## Results for point defects in crystals that contain chlorine: maximum gap near the Fermi level, defect formation energy, maximum shift of a host atom and outward shift of the neighbours

The table lists maximum gap near the Fermi level, defect formation energy, maximum shift of a host atom and outward shift of the neighbours for 6 point defects in crystals that contain chlorine, calculated with PBEsol in SIESTA 5.4.2.

```
crystal	crystal structure	defect	max. gap near the Fermi level (eV)	defect formation energy (eV)	max. shift of a host atom (Å)	mean outward shift of neighbours (Å)
Li5PCl2	P2/m	Li vacancy (site 3 of 5), cell of 31 atoms	1.74	1.69	1.24	-0.15
K4NaCl5	Immm	K vacancy (site 2 of 2), cell of 29 atoms	5.21	5.49	0.23	0.15
Li5BrCl4	Immm	Li vacancy (site 3 of 3), cell of 29 atoms	5.91	4.56	0.11	0.02
PbCl2	fluorite	Cl vacancy, cell of 23 atoms	2.88	3.58	0.07	0.03
Na3BrCl2	P-6m2	Cl-on-Br antisite, cell of 24 atoms	4.05	-0.36	0.06	-0.06
Ti2BrN2Cl	–	Br-on-Cl antisite, sheet, cell of 24 atoms	0.51	0.34	0.03	0.01
```

Of all entries, the K vacancy in K4NaCl5 shows the largest outward shift of the neighbours (0.15 Å) and the Li vacancy in Li5PCl2 the smallest (-0.15 Å). Defect formation energy and outward shift of the neighbours tend to move together here. Crystals with a higher defect formation energy mostly show a larger outward shift of the neighbours. The tendency does not hold for the Li vacancy in Li5PCl2 compared with the Cl-on-Br antisite in Na3BrCl2. With defect formation energy values of 1.69 eV and -0.36 eV, their outward shifts of the neighbours are -0.15 Å and -0.06 Å, so the outward shift of the neighbours of the Li vacancy in Li5PCl2 is smaller.